Work function, surface energy, band gap and mean nearest-neighbour distance of films that contain zinc

For 8 films that contain zinc, the work function, surface energy, band gap and mean nearest-neighbour distance given below were obtained from r2SCAN calculations performed in VASP 6.6.1.

```json
[
  {"crystal": "ZnCdPt2(110)", "crystal structure": "P4/mmm", "film": "8.2 Å", "work function (eV)": 4.557, "surface energy (J/m²)": 1.5, "band gap (eV)": 0.000, "mean nearest-neighbour distance (Å)": 2.6579},
  {"crystal": "ZnRu2Ge(110)", "crystal structure": "P4/mmm", "film": "6.3 Å", "work function (eV)": 4.706, "surface energy (J/m²)": 1.7, "band gap (eV)": 0.000, "mean nearest-neighbour distance (Å)": 2.5424},
  {"crystal": "ScZn(110)", "crystal structure": "CsCl type", "film": "11.7 Å", "work function (eV)": 3.938, "surface energy (J/m²)": 1.4, "band gap (eV)": 0.000, "mean nearest-neighbour distance (Å)": 2.8591},
  {"crystal": "MgZn2CdO4(010)", "crystal structure": "Amm2", "film": "12.0 Å", "work function (eV)": 5.440, "surface energy (J/m²)": 2.6, "band gap (eV)": 0.000, "mean nearest-neighbour distance (Å)": 1.9472},
  {"crystal": "MgZn2(001)", "crystal structure": "C2/c", "film": "9.7 Å", "work function (eV)": 3.804, "surface energy (J/m²)": 0.5, "band gap (eV)": 0.000, "mean nearest-neighbour distance (Å)": 2.7309},
  {"crystal": "Zn2C(001)", "crystal structure": "P4_2/mnm", "film": "4.9 Å", "work function (eV)": 4.467, "surface energy (J/m²)": 1.7, "band gap (eV)": 0.000, "mean nearest-neighbour distance (Å)": 1.9255},
  {"crystal": "ZnNi(110)", "crystal structure": "P4/mmm", "film": "3.8 Å", "work function (eV)": 4.459, "surface energy (J/m²)": 1.8, "band gap (eV)": 0.000, "mean nearest-neighbour distance (Å)": 2.4293},
  {"crystal": "ZnAl4Ni(100)", "crystal structure": "I422", "film": "15.1 Å", "work function (eV)": 4.358, "surface energy (J/m²)": 1.2, "band gap (eV)": 0.000, "mean nearest-neighbour distance (Å)": 2.4484}
]
```

Across the table, surface energy and work function tend to increase together: crystals with a higher surface energy mostly have a larger work function. The tendency does not hold for ZnNi(110) relative to ZnCdPt2(110): with 1.8 J/m² against 1.5 J/m², ZnNi(110) has the higher surface energy, but its work function of 4.459 eV is smaller than that of ZnCdPt2(110), 4.557 eV. Among the entries, the highest surface energy belongs to MgZn2CdO4(010), at 2.6 J/m², and the lowest to MgZn2(001), at 0.5 J/m².